The table below lists the transverse speed of sound and mean nearest-neighbour distance of 9 crystals with the rock-salt structure, all calculated with revTPSS in VASP 6.6.1.

```
crystal  transverse speed of sound (km/s)  mean nearest-neighbour distance (Å)
ScN                                  6.23                                2.257
InN                                  3.53                                2.338
ScSb                                 2.65                                2.920
ScBi                                 2.05                                2.987
PbS                                  2.02                                2.973
InAs                                 1.98                                2.832
RbF                                  1.90                                2.845
PbSe                                 1.86                                3.072
CsF                                  1.48                                3.023
```

The transverse speed of sound and the mean nearest-neighbour distance broadly run against each other here. Where the transverse speed of sound is higher, the mean nearest-neighbour distance is mostly smaller. The tendency does not hold for ScBi and RbF. The transverse speed of sound of ScBi is higher, 2.05 km/s compared with 1.90 km/s, but its mean nearest-neighbour distance, 2.987 Å, is larger than that of RbF, 2.845 Å. We see the same kind of deviation for ScSb relative to InAs. Its transverse speed of sound is higher (2.65 km/s, compared with 1.98 km/s for InAs), and still its mean nearest-neighbour distance is larger, at 2.920 Å as opposed to 2.832 Å. Sorted from the largest mean nearest-neighbour distance to the smallest mean nearest-neighbour distance, the list starts with PbSe at 3.072 Å and ends with ScN at 2.257 Å.